Calculated defect formation energy and maximum gap near the Fermi level for point defects in crystals that contain zinc

The table below lists the defect formation energy and maximum gap near the Fermi level of 9 point defects in crystals that contain zinc, all calculated with r2SCAN in GPAW.

```
crystal     crystal structure                                            defect  defect formation energy (eV)  max. gap near the Fermi level (eV)
MgZnSe2                  R-3m               Mg-on-Zn antisite, cell of 28 atoms                        −1.915                                 1.1
ZnCd5Se4S2               P3m1  Se-on-S antisite (site 2 of 2), cell of 36 atoms                         0.130                                 1.1
Zn2SeS                    R3m                Se-on-S antisite, cell of 28 atoms                         0.265                                 2.1
MgZn2Se3                 P3m1               Zn-on-Mg antisite, cell of 24 atoms                         1.183                                 2.0
RbZn4As3               P4/mmm               As-on-Zn antisite, cell of 32 atoms                         2.199                                 0.3
ZnCdSe2                   R3m                 Cd interstitial, cell of 29 atoms                         2.270                                 0.8
ZnHgS2                   P3m1                      Hg vacancy, cell of 35 atoms                         2.446                                 1.1
ZnCdTe2                 P-4m2               Te-on-Cd antisite, cell of 32 atoms                         2.589                                 1.1
Zn2BeS3                  P3m1        Zn vacancy (site 1 of 2), cell of 23 atoms                         4.381                                 3.4
```

Within this table, knowing the maximum gap near the Fermi level of a crystal does not help to predict its defect formation energy in any clear way. Here every defect is neutral, and the energies assume that atoms are exchanged with the pure elements.